**Calculated change in volume per atom and distance to the site's neighbours of point defects in crystals that contain zinc**

We calculated change in volume per atom and distance to the site's neighbours for 8 point defects in crystals that contain zinc with r2SCAN. The unnamed code was used for all runs. The results are listed below.

| crystal | crystal structure | defect | change in volume (%) | mean distance to neighbours (Å) |
|---|---|---|---|---|
| ZnSnF6 | R-3 | Ga-doped, cell of 32 atoms | −3.657 | 1.905 |
| TiZnO3 | R-3 | Ga-doped, cell of 40 atoms | −0.315 | 2.024 |
| InGaZnO4 | R3m | Ta-doped, cell of 28 atoms | 1.594 | 2.033 |
| MgZnGe2O6 | R3 | Bi-doped, cell of 40 atoms | 5.432 | 2.227 |
| MgZn2O3 | Pmm2 | S-doped, cell of 48 atoms | 2.398 | 2.292 |
| ZnS | P6_3mc | Pd-doped, cell of 36 atoms | 0.343 | 2.389 |
| MgZn2Te3 | Cm | 25% Al | −0.443 | 2.674 |
| ZnAgPt2 | Pmmm | In-doped, +1% biaxial strain in the (100) plane, cell of 32 atoms | 0.472 | 2.830 |

The largest distance to the site's neighbours is found for In-doped ZnAgPt2, with 2.830 Å. The smallest is found for Ga-doped ZnSnF6, with 1.905 Å. We find no clear trend of the distance to the site's neighbours with the change in volume per atom in this set.